Mean nearest-neighbour distance, minimum direct gap and maximum zone-centre phonon frequency without LO shift of crystals of space group I4_1/amd

This table holds 11 crystals of space group I4_1/amd. Each row gives the mean nearest-neighbour distance, minimum direct gap and maximum zone-centre phonon frequency without LO shift, calculated with PBE in Quantum ESPRESSO.

| crystal | mean nearest-neighbour distance (Å) | minimum direct gap (eV) | max. phonon at Γ, no LO shift (cm⁻¹) |
|---|---|---|---|
| TiCO4 | 1.5027 | 2.176 | 977.5 |
| YPO4 | 1.6872 | 5.951 | 1012.5 |
| HfSiO4 | 1.7219 | 5.741 | 982.8 |
| ZrSiO4 | 1.7248 | 4.806 | 969.6 |
| SiO2 | 1.7711 | 6.482 | 894.8 |
| CaCrO4 | 1.7835 | 2.277 | 911.3 |
| YVO4 | 1.8206 | 2.893 | 878.4 |
| BaCu2O2 | 2.0084 | 1.397 | 576.8 |
| YAlN2 | 2.0482 | 1.165 | 629.4 |
| YInN2 | 2.3230 | 1.278 | 478.5 |
| HfSe2 | 2.6546 | 0.637 | 198.5 |

The minimum direct gap ranges from 0.637 eV for HfSe2 to 6.482 eV for SiO2. The maximum zone-centre phonon frequency without LO shift and the minimum direct gap tend to rise together. A higher maximum zone-centre phonon frequency without LO shift usually goes with a larger minimum direct gap.

An exception is TiCO4 against SiO2. Its maximum zone-centre phonon frequency without LO shift is higher (977.5 cm⁻¹ against 894.8 cm⁻¹), yet its minimum direct gap is smaller (2.176 eV against 6.482 eV). The 3 crystals that contain silicon have a mean minimum direct gap of 5.676 eV. The others have a mean of 2.222 eV.